Calculated maximum zone-centre phonon frequency without LO shift and volume per atom of crystals that contain cobalt

The table below lists the maximum zone-centre phonon frequency without LO shift and volume per atom of 6 crystals that contain cobalt, all calculated with MEAM in LAMMPS.

| crystal | structure | max. phonon at Γ, no LO shift (cm⁻¹) | volume per atom (Å³) |
|---|---|---|---|
| Fe2CoNi | I-4m2 | 288.8 | 11.48 |
| MnCoNi6 | P4/mmm | 317.5 | 11.14 |
| Fe7Co4Ni3 | P4/mmm | 282.9 | 11.58 |
| Fe4CoNi | Pm | 296.9 | 11.55 |
| CoCu | Pmm2 | 259.3 | 11.64 |
| Fe2CoNi3 | C2 | 296.3 | 11.36 |

The largest volume per atom in the table belongs to CoCu (11.64 Å³), the smallest to MnCoNi6 (11.14 Å³). Crystals with a higher maximum zone-centre phonon frequency without LO shift tend to have a smaller volume per atom, though the rule is not without exceptions. Exceptions exist, and Fe4CoNi and Fe2CoNi provide one. Although Fe4CoNi has the higher maximum zone-centre phonon frequency without LO shift of the two, 296.9 cm⁻¹ against 288.8 cm⁻¹, its volume per atom of 11.55 Å³ is larger than that of Fe2CoNi, 11.48 Å³.